Using r2SCAN in VASP, we computed the substitution energy, change in volume per atom and distance to the site's neighbours of 8 indium-doped crystals. The table summarizes these results.

<table>
<tr><th>crystal</th><th>crystal structure</th><th>defect</th><th>substitution energy (eV)</th><th>change in volume (%)</th><th>mean distance to neighbours (Å)</th></tr>
<tr><td>Ti2AlN</td><td>P6_3/mmc</td><td>In-doped, cell of 32 atoms</td><td>0.4</td><td>1.179</td><td>2.9333</td></tr>
<tr><td>Ti3Ga</td><td>P6_3/mmc</td><td>In-doped, cell of 24 atoms</td><td>0.8</td><td>1.900</td><td>2.8935</td></tr>
<tr><td>NiSi2</td><td>fluorite</td><td>In-doped, cell of 24 atoms</td><td>0.9</td><td>2.637</td><td>2.4621</td></tr>
<tr><td>Nb3Ge</td><td>Pm-3n</td><td>In-doped, cell of 32 atoms</td><td>1.2</td><td>1.239</td><td>2.9602</td></tr>
<tr><td>Sc4Ge3</td><td>I-43d</td><td>In-doped, cell of 28 atoms</td><td>1.6</td><td>1.596</td><td>2.9599</td></tr>
<tr><td>Mo3Si</td><td>Fm-3m</td><td>In-doped, cell of 32 atoms</td><td>2.0</td><td>1.841</td><td>2.7636</td></tr>
<tr><td>Sc3AlN4</td><td>I4/mmm</td><td>In-doped, cell of 32 atoms</td><td>2.5</td><td>2.274</td><td>2.3170</td></tr>
<tr><td>SiC</td><td>P6_3mc</td><td>In-doped, cell of 32 atoms</td><td>4.5</td><td>3.205</td><td>2.1191</td></tr>
</table>

In most cases, the crystals with a larger change in volume per atom have a smaller distance to the site's neighbours. In-doped Ti3Ga and In-doped Mo3Si run against this trend. In-doped Ti3Ga has the larger change in volume per atom (1.900 % against 1.841 %). Yet its distance to the site's neighbours is larger (2.8935 Å against 2.7636 Å). In-doped Nb3Ge has the largest distance to the site's neighbours in the table, at 2.9602 Å. In-doped SiC has the smallest, at 2.1191 Å. The defects are neutral. Their energies refer to atoms exchanged with the pure elements.